Calculated mean nearest-neighbour distance, surface energy, band gap and electron affinity of films that contain boron

Below are mean nearest-neighbour distance, surface energy, band gap and electron affinity of 19 films that contain boron, calculated with PBEsol using GPAW 26.7.0.

| crystal | crystal structure | film | mean nearest-neighbour distance (Å) | surface energy (J/m²) | band gap (eV) | electron affinity (eV) |
|---|---|---|---|---|---|---|
| NaBF4(001) | Cmcm | 10.3 Å | 1.56 | 0.1 | 7.71 | 1.51 |
| ScBN2(11-20) | P3m1 | 6.1 Å | 1.61 | −0.7 | 1.22 | 1.55 |
| CsBSe3(001) | P2_1/c | 8.9 Å | 2.33 | 0.3 | 1.65 | 2.92 |
| NaBS2(010) | P2_1/c | 8.2 Å | 1.99 | 0.4 | 2.13 | 3.01 |
| LiBC(11-20) | P6_3/mmc | 5.5 Å | 1.71 | 2.9 | 0.89 | 3.39 |
| AlBN2(11-20) | R3m | 4.3 Å | 1.58 | 1.8 | 1.00 | 3.83 |
| AlBBiAs(11-20) | R3m | 3.9 Å | 2.18 | 0.6 | 1.06 | 3.94 |
| B3BiSbAs(11-20) | P3m1 | 3.7 Å | 2.09 | 0.9 | 0.85 | 4.03 |
| BN(11-20) | wurtzite | 3.8 Å | 1.46 | 2.8 | 2.11 | 4.14 |
| AlB3As2P2(010) | Cm | 3.4 Å | 1.96 | 0.8 | 1.32 | 4.20 |
| GaBSb2(11-20) | P3m1 | 4.0 Å | 2.29 | 0.5 | 0.85 | 4.23 |
| GaBSbAs(11-20) | R3m | 7.7 Å | 2.19 | 0.8 | 0.55 | 4.34 |
| InBAsP(11-20) | P3m1 | 3.7 Å | 2.06 | 0.3 | 1.01 | 4.38 |
| InBP2(11-20) | P3m1 | 3.6 Å | 2.03 | 0.2 | 0.82 | 4.48 |
| AlBAs2(11-20) | R3m | 7.4 Å | 2.15 | 0.7 | 0.65 | 4.48 |
| AlB2Sb2As(11-20) | P3m1 | 7.6 Å | 2.20 | 1.0 | 0.38 | 4.51 |
| ScBSe3(100) | I-4m2 | 3.6 Å | 2.15 | 0.5 | 0.45 | 4.69 |
| B2SbAs(11-20) | R3m | 8.9 Å | 2.09 | 1.4 | 0.21 | 4.71 |
| BAs(110) | zinc blende | 15.2 Å | 2.05 | 1.7 | 0.19 | 4.90 |

Crystals with a larger band gap mostly have a smaller electron affinity. AlB3As2P2(010) and LiBC(11-20) go against this: AlB3As2P2(010) has the larger band gap of the two (1.32 eV against 0.89 eV), yet its electron affinity is larger, 4.20 eV against 3.39 eV.

InBAsP(11-20) and B3BiSbAs(11-20) are another exception. InBAsP(11-20) has the larger band gap (1.01 eV against 0.85 eV), yet its electron affinity is larger, at 4.38 eV compared with 4.03 eV. The 9 crystals that contain arsenic have a mean electron affinity of 4.39 eV, the others one of 3.38 eV.